### Calculated distance to the site's neighbours and change in volume per atom across silver-doped crystals

The table lists the distance to the site's neighbours and change in volume per atom of 14 silver-doped crystals, which we calculate with HSE06 in the unnamed plane-wave code.

| crystal | crystal structure | defect | mean distance to neighbours (Å) | change in volume (%) |
|---|---|---|---|---|
| MnNiHO3 | Cmc2_1 | Ag-doped, cell of 24 atoms | 2.1158 | 2.2 |
| TiO2 | I4_1/amd | Ag-doped, cell of 30 atoms | 2.0278 | 1.9 |
| Si3N4 | P31c | Ag-doped, cell of 56 atoms | 2.0347 | 1.6 |
| Al2O3 | R-3c | Ag-doped, cell of 70 atoms | 2.0873 | 1.5 |
| Rh3W | P6_3/mmc | Ag-doped, cell of 24 atoms | 2.7391 | 1.0 |
| Mg2PN3 | Cmc2_1 | Ag-doped, cell of 48 atoms | 2.2466 | 0.9 |
| SrPdAs | P6_3/mmc | Ag-doped, cell of 24 atoms | 2.5509 | 0.7 |
| HfN | rock salt | Ag-doped, cell of 54 atoms | 2.3948 | 0.6 |
| NiSi2 | fluorite | Ag-doped, cell of 24 atoms | 2.4726 | 0.5 |
| CaAl8Au4Si | P4mm | Ag-doped, cell of 28 atoms | 2.6183 | 0.3 |
| Ta2Si | I4/mcm | Ag-doped, cell of 24 atoms | 3.0291 | 0.1 |
| TiAu | P4/nmm | Ag-doped, cell of 32 atoms | 2.9827 | 0.0 |
| Cu2HgSiTe4 | I-42m | Ag-doped, cell of 40 atoms | 2.7875 | -0.7 |
| Cu2ZnSnSe4 | I-4 | Ag-doped, cell of 32 atoms | 2.5879 | -1.0 |

- Of all entries, Ag-doped Ta2Si has the largest distance to the site's neighbours, at 3.0291 Å, and Ag-doped TiO2 has the smallest, at 2.0278 Å.
- Crystals with a larger distance to the site's neighbours mostly have a smaller change in volume per atom.
- One exception involves Ag-doped Rh3W and Ag-doped NiSi2. The distance to the site's neighbours of Ag-doped Rh3W is larger (2.7391 Å against 2.4726 Å), but its change in volume per atom is larger (1.0 % against 0.5 %).
- The tendency also fails for Ag-doped Ta2Si and Ag-doped Cu2ZnSnSe4. Here Ag-doped Ta2Si reaches 3.0291 Å in distance to the site's neighbours against 2.5879 Å for Ag-doped Cu2ZnSnSe4, so its distance to the site's neighbours is larger, yet its change in volume per atom is larger, with 0.1 % against -1.0 %.